Calculated with PET-OMat-S in UPET, the density and mean nearest-neighbour distance of 7 crystals of space group I4_1/amd are collected in the table below.

```
crystal,density (g/cm³),mean nearest-neighbour distance (Å)
CeVO4,4.7,1.86
Cu4O3,5.9,1.88
V2N,5.9,1.94
ScCu2,6.3,2.70
AgBiS2,6.9,2.82
W2P,13.8,2.40
WMo,14.5,2.75
```

With 2.82 Å, AgBiS2 has the largest mean nearest-neighbour distance listed, while CeVO4 has the smallest at 1.86 Å. The table shows a tendency for a larger mean nearest-neighbour distance to go along with a higher density. Compared with W2P, ScCu2 has the larger mean nearest-neighbour distance (2.70 Å against 2.40 Å), yet its density, at 6.3 g/cm³ against 13.8 g/cm³, is lower.